# Table of band gap and lattice parameter a for crystals with the zinc-blende structure

The table listed the band gap and lattice parameter a of 10 crystals with the zinc-blende structure, calculated with AM05 in VASP. The mean atomic mass was not a calculated result. It followed directly from the chemical formula.

| crystal | mean atomic mass (u) | band gap (eV) | a (Å) |
|---|---|---|---|
| BeTe | 68.3 | 1.92 | 5.6228 |
| GaP | 50.3 | 1.54 | 5.4400 |
| ZnTe | 96.5 | 1.26 | 6.0889 |
| ZrC | 51.6 | 0.42 | 5.0461 |
| TiC | 29.9 | 0.36 | 4.6842 |
| HfC | 95.3 | 0.20 | 4.9911 |
| HgS | 116.3 | 0.00 | 5.9060 |
| CrSi | 40.0 | 0.00 | 5.3891 |
| GeSn | 95.7 | 0.00 | 6.1402 |
| GePb | 139.9 | 0.00 | 6.3651 |

Of the crystals listed, GePb had the largest lattice parameter a, 6.3651 Å, and TiC had the smallest lattice parameter a, 4.6842 Å. The table showed a tendency for crystals of higher mean atomic mass to have a larger lattice parameter a. An exception was HfC: its mean atomic mass of 95.3 u was higher than the 50.3 u of GaP, yet its lattice parameter a, 4.9911 Å, was smaller than that of GaP, 5.4400 Å. For the 3 crystals that contain carbon, the mean lattice parameter a came to 4.9071 Å. The remaining crystals averaged 5.8503 Å. Although the mean atomic mass of HfC (95.3 u) was close to that of GeSn (95.7 u), the lattice parameter a differed markedly between them, 4.9911 Å against 6.1402 Å.